Calculations with LDA in VASP yield the mean nearest-neighbour distance, density of states near the Fermi level and formation energy for 18 crystals that contain ruthenium. These values make up the table. No calculation enters the mean atomic mass. It is derived from the formula of each crystal.

| crystal | structure | mean nearest-neighbour distance (Å) | mean atomic mass (u) | DOS within 0.2 eV of the Fermi level (states/eV per atom) | formation energy (eV/atom) |
|---|---|---|---|---|---|
| AlNi2Ru | Heusler | 2.4778 | 61.4 | 1.5 | -0.1504 |
| CoRuAs | P4/nmm | 2.3229 | 78.3 | 1.4 | -0.1376 |
| NiRu2 | CdI2 type | 2.5683 | 86.9 | 1.4 | 0.1550 |
| AgRu | P4/mmm | 2.5974 | 104.5 | 1.3 | 0.6599 |
| CuRu | Cmmm | 2.5405 | 82.3 | 1.2 | 0.4324 |
| TaRhRu2 | P4/mmm | 2.7003 | 121.5 | 0.9 | -0.3271 |
| IrRu | P4/mmm | 2.6713 | 146.6 | 0.9 | -0.0281 |
| La2AlRuSe6 | P4/mmm | 2.5937 | 88.0 | 0.6 | -0.9213 |
| Ru2AsTe | Pmm2 | 2.4989 | 101.2 | 0.5 | 0.0882 |
| TiPdRuSi6 | P3m1 | 2.4398 | 47.1 | 0.5 | -0.3513 |
| CuRuBC | Amm2 | 1.8664 | 46.9 | 0.4 | 0.4212 |
| Al3Cu3Ru2 | P-6m2 | 2.4129 | 59.2 | 0.4 | -0.1119 |
| NiRu2Si6 | P-3m1 | 2.3704 | 47.7 | 0.4 | -0.3852 |
| Zr2Ru3N5 | R-3m | 2.1387 | 55.6 | 0.4 | -0.7728 |
| Al4CuRu | R-3m | 2.4802 | 45.4 | 0.4 | -0.2702 |
| Ni2PdRuGe4 | Pm | 2.3832 | 76.9 | 0.3 | -0.3740 |
| Al3NiRhRu | P4mm | 2.5126 | 57.3 | 0.3 | -0.8398 |
| Al3Ru2 | I4/mmm | 2.5248 | 56.6 | 0.3 | -0.6800 |

Of all crystals in the table, TaRhRu2 has the largest mean nearest-neighbour distance, at 2.7003 Å. The smallest mean nearest-neighbour distance belongs to CuRuBC, at 1.8664 Å. The mean atomic mass broadly follows the mean nearest-neighbour distance. Al4CuRu and CoRuAs form an exception. The mean nearest-neighbour distance of Al4CuRu (2.4802 Å) is larger than that of CoRuAs (2.3229 Å). Even so, the mean atomic mass of Al4CuRu (45.4 u) is lower than that of CoRuAs (78.3 u).